The table lists change in volume per atom, maximum gap near the Fermi level and distance to the site's neighbours for 6 point defects in crystals that contain iodine, calculated with LDA in CP2K 2026.2.

| crystal | crystal structure | defect | change in volume (%) | max. gap near the Fermi level (eV) | mean distance to neighbours (Å) |
|---|---|---|---|---|---|
| BiIO | P4/nmm | Sn-doped, cell of 24 atoms | -1.04 | 0.559 | 2.19 |
| Cd2As3I | C2/c | 25% Se | -2.98 | 0.592 | 2.66 |
| BiSeI | Pnma | 12.5% As | -0.44 | 1.124 | 2.78 |
| Sb2SeSI2 | Pmc2_1 | Bi-doped, cell of 24 atoms | 1.87 | 0.395 | 2.97 |
| SnPbI4 | R-3m | 25% Te | -6.00 | 1.211 | 2.98 |
| RbPb2I5 | I4/mcm | 5% Se | -0.45 | 1.581 | 3.09 |

The distance to the site's neighbours and the maximum gap near the Fermi level largely follow each other: a larger distance to the site's neighbours usually comes with a larger maximum gap near the Fermi level. One exception is Bi-doped Sb2SeSI2 compared with Cd2As3I with 25% Se: its distance to the site's neighbours is larger (2.97 Å against 2.66 Å), but its maximum gap near the Fermi level is smaller (0.395 eV against 0.592 eV). Bi-doped Sb2SeSI2 and SnPbI4 with 25% Te have nearly the same distance to the site's neighbours (2.97 Å and 2.98 Å) but clearly different maximum gap near the Fermi level (0.395 eV and 1.211 eV).